## The distance to the site's neighbours and change in volume per atom of point defects in crystals that contain tin from calculation

We calculated the distance to the site's neighbours and change in volume per atom of 8 point defects in crystals that contain tin with PBEsol in VASP 6.6.1 and list the results below.

| crystal | crystal structure | defect | mean distance to neighbours (Å) | change in volume (%) |
|---|---|---|---|---|
| Ge4SnTe4Se | Cm | Bi-doped, cell of 30 atoms | 2.937 | -0.705 |
| Au2PdSn3 | R-3c | Ag-doped, cell of 24 atoms | 2.850 | 1.282 |
| HfGe2SnO8 | I-4 | 12.5% F | 2.079 | 7.079 |
| CuAuSn2 | P3m1 | 5.56% Pb | 2.842 | 0.462 |
| Si4SnC5 | R3m | N-doped, cell of 30 atoms | 1.936 | -0.630 |
| HfSi2SnO8 | I-4m2 | Bi-doped, cell of 36 atoms | 2.049 | 3.751 |
| SiGe5Sn2 | P3m1 | 12.5% Sb | 2.662 | 0.549 |
| GeSn | R-3m | Ta-doped, cell of 28 atoms | 2.585 | -0.732 |

The distance to the site's neighbours and the change in volume per atom show no clear relation in this table. At the top of the change in volume per atom scale stands HfGe2SnO8 with 12.5% F with 7.079 %, at the bottom Ta-doped GeSn with -0.732 %. HfGe2SnO8 with 12.5% F and Bi-doped HfSi2SnO8 have nearly the same distance to the site's neighbours, 2.079 Å and 2.049 Å, but clearly different values of change in volume per atom, 7.079 % and 3.751 %.